Calculated density of states near the Fermi level, Fermi velocity and mean nearest-neighbour distance: crystals that contain phosphorus

For 6 crystals that contain phosphorus, we calculated the density of states near the Fermi level, Fermi velocity and mean nearest-neighbour distance with PBE+D3(BJ), using Quantum ESPRESSO. The results are collected in the table.

\begin{tabular}{lrrrr}
\hline
crystal & structure & DOS within 0.2 eV of the Fermi level (states/eV per atom) & mean Fermi velocity (×10⁵ m/s) & mean nearest-neighbour distance (Å) \\
\hline
Al2SbP & R-3m & 0.4 & 8.812 & 2.601 \\
Al2AsP & R-3m & 0.3 & 7.242 & 2.537 \\
AlSbP2 & P-4m2 & 0.4 & 5.247 & 2.441 \\
AuSbPF & P3m1 & 0.5 & 5.031 & 2.392 \\
InPN2 & P3m1 & 0.2 & 4.841 & 1.813 \\
AuAsPF & P3m1 & 0.6 & 3.818 & 2.312 \\
\hline
\end{tabular}

The mean nearest-neighbour distance ranges from 1.813 Å for InPN2 to 2.601 Å for Al2SbP. On the whole, the Fermi velocity rises with the mean nearest-neighbour distance: where the mean nearest-neighbour distance is larger, the Fermi velocity is mostly higher too. Not every pair fits. Take AuAsPF (mean nearest-neighbour distance 2.312 Å, Fermi velocity 3.818 ×10⁵ m/s) and InPN2 (mean nearest-neighbour distance 1.813 Å, Fermi velocity 4.841 ×10⁵ m/s): AuAsPF has the larger mean nearest-neighbour distance, yet its Fermi velocity is lower.